## Calculated band gaps of crystals of space group C2/m

Using SIESTA 5.4.2 with WC, we calculated the band gaps of 10 crystals of space group C2/m. The table summarizes the values. Unlike the other columns, the mean atomic mass comes from the formula alone, not from the calculations.

| crystal | mean atomic mass (u) | band gap (eV) |
|---|---|---|
| ScAlN2 | 24.99 | 0.691 |
| ZrHfCN | 73.93 | 0.000 |
| Mn3Hg2O8 | 53.38 | 0.606 |
| Sc5InN6 | 35.30 | 0.451 |
| Mn3Zn2O8 | 32.58 | 0.733 |
| Mn3Cd2O8 | 39.82 | 0.742 |
| W6C5 | 105.74 | 0.000 |
| Al3Sn | 49.91 | 0.000 |
| Ti4Mo3N7 | 41.24 | 0.000 |
| HfTiCN | 63.09 | 0.000 |

In most cases, a larger band gap goes together with a lower mean atomic mass. Compare Mn3Hg2O8 and Ti4Mo3N7: the band gap is larger for Mn3Hg2O8 (0.606 eV as opposed to 0.000 eV), yet the mean atomic mass of Mn3Hg2O8 is higher, at 53.38 u against 41.24 u. The 3 crystals that contain oxygen have a mean band gap of 0.694 eV. For the others, the mean is 0.163 eV. With WC, calculated band gaps tend to come out smaller than the measured values.